The table below covers 11 crystals that contain antimony. Its columns give the maximum zone-centre phonon frequency without LO shift, bulk modulus and minimum optical phonon frequency. None of these values was measured. They come from PBE+D3(BJ) calculations in CP2K.

```
crystal       structure  max. phonon at Γ, no LO shift (cm⁻¹)  bulk modulus (GPa)  min. optical phonon at Γ (cm⁻¹)
InBSbAs             R3m                                 599.3                69.4                               52
GaInSbN            Pmm2                                 529.7                68.0                               55
Al4SbAs3           Pmm2                                 378.2                66.5                               67
AlInSbAs           P3m1                                 343.2                53.5                               38
GaIn2Sb2As         Imm2                                 238.3                46.8                               35
AlGaIn2Sb4          R3m                                 313.2                45.6                               28
GaIn2Sb3          I-4m2                                 187.2                43.5                               15
BiSbS3              R3m                                 280.3                42.4                               55
Bi2Sb2Te3Se3         Pm                                 173.3                41.6                               44
BiSbSe3            C2/m                                 195.5                41.5                               45
BiSb3Te4Se2          Cm                                 175.6                38.1                               37
```

Compare the maximum zone-centre phonon frequency without LO shift with the bulk modulus. On the whole, a higher maximum zone-centre phonon frequency without LO shift comes with a higher bulk modulus. Compare AlGaIn2Sb4 with GaIn2Sb2As. The maximum zone-centre phonon frequency without LO shift is 313.2 cm⁻¹ for AlGaIn2Sb4 and 238.3 cm⁻¹ for GaIn2Sb2As. By the tendency, you would expect the opposite of what we find: the bulk modulus of AlGaIn2Sb4 is lower, 45.6 GPa against 46.8 GPa. InBSbAs has the highest bulk modulus in the table, at 69.4 GPa. BiSb3Te4Se2 has the lowest bulk modulus, at 38.1 GPa. Among the crystals that contain bismuth, 4 in all, the mean bulk modulus is 40.9 GPa. Among the others it is 56.2 GPa. Calculations like these do not tell us whether all of these crystals can be made. Some exist only on paper.